Single layers that contain sulfur: calculated effective hole mass, mean nearest-neighbour distance and effective electron mass

Listed below are 9 single layers that contain sulfur together with their effective hole mass, mean nearest-neighbour distance and effective electron mass. These values were obtained from calculations with PBE performed in GPAW.

| crystal | hole mass (mₑ) | mean nearest-neighbour distance (Å) | electron mass (mₑ) |
|---|---|---|---|
| InGeBiS4 | 0.8 | 2.6350 | 0.19 |
| BiSb3S6 | 1.6 | 2.5749 | 0.21 |
| MgSnS2 | 1.5 | 2.5020 | 0.29 |
| Mg2SiSe6S | 0.6 | 2.4104 | 0.33 |
| ZrSn3S8 | 0.4 | 2.5807 | 0.37 |
| Zr3Se5S | 0.2 | 2.6402 | 0.39 |
| Mo2Se3S | 0.6 | 2.4762 | 0.54 |
| ZrHf2TiS8 | 0.2 | 2.5095 | 0.56 |
| Hf2PtSeS5 | 0.3 | 2.4928 | 1.34 |

On the whole, the effective hole mass decreased as the effective electron mass increased, so that crystals with a larger effective electron mass mostly had a smaller effective hole mass. A comparison of Mo2Se3S and ZrSn3S8 gave a contrary result: Mo2Se3S had a larger effective electron mass (0.54 mₑ, against 0.37 mₑ for ZrSn3S8), but its effective hole mass was larger (0.6 mₑ, against 0.4 mₑ). Among the crystals in the table, 4 contain selenium. Their mean effective electron mass was 0.65 mₑ, while that of the others was 0.32 mₑ.